**Crystals of space group R3m: band gaps**

Using VASP 6.6.1 with PBEsol+U, we computed the band gaps of 10 crystals of space group R3m. The table gives the values. The structures used here had been relaxed beforehand with PBE. The mean atomic mass in the table was taken from the formula, not calculated.

```
crystal       mean atomic mass (u)  band gap (eV)
TiV3O6                        29.7            0.0
V3RuO6                        35.0            0.0
V3IrO6                        44.1            0.0
TiSnPb2O6                     67.7            2.6
Zn3Be2Te3Se2                  75.5            0.9
HfSnPb2O6                     80.8            2.9
Ca2Zn3Te3Se2                  81.7            0.6
Zn3Cd2Te3Se2                  96.2            0.2
HgZnTe2                      130.3            0.0
Cd4Hg3Te6Se                  135.4            0.0
```

We found no clear connection between the band gap and the mean atomic mass of these crystals. The 3 crystals that contain vanadium had a mean band gap of 0.0 eV, the others one of 1.0 eV.